This table covers band gaps for 10 crystals that contain mercury. The numbers come from calculations. They were run in PySCF with B3PW91. These calculations used fixed structures. They had been relaxed earlier with PBEsol. The atomic mass column needs no calculation. The formula fixes it.

```
crystal,band gap (eV),mean atomic mass (u)
Cd3HgS4 (P3m1),1.745,83.26
Cd3HgSeS3 (Pm),1.605,89.12
CdHgS2 (P3m1),1.366,94.28
HgPbSe2 (P3m1),1.364,141.43
CdHgS2 (P6_3mc),1.346,94.28
Cd3HgTe4 (P3m1),1.335,131.03
Cd3HgSe4 (P3m1),1.157,106.71
HgS (P6_3mc),0.000,116.33
Hg2TeSe (P3m1),0.000,151.94
Hg2SeS (P3m1),0.000,128.05
```

One element moves down its group in Cd3HgS4 1.745 eV, Cd3HgSe4 1.157 eV, Cd3HgTe4 1.335 eV. The band gap rises at some steps and falls at others. There is an inverse trend here. Where the mean atomic mass is higher, the band gap is mostly smaller. HgPbSe2 and Cd3HgSe4 break this trend. HgPbSe2 has the higher mean atomic mass of the two, 141.43 u against 106.71 u. Yet its band gap is larger: 1.364 eV against 1.157 eV. Consider the crystals that contain cadmium. There are 6 of them. On average their band gap is 1.426 eV, against 0.341 eV for the others.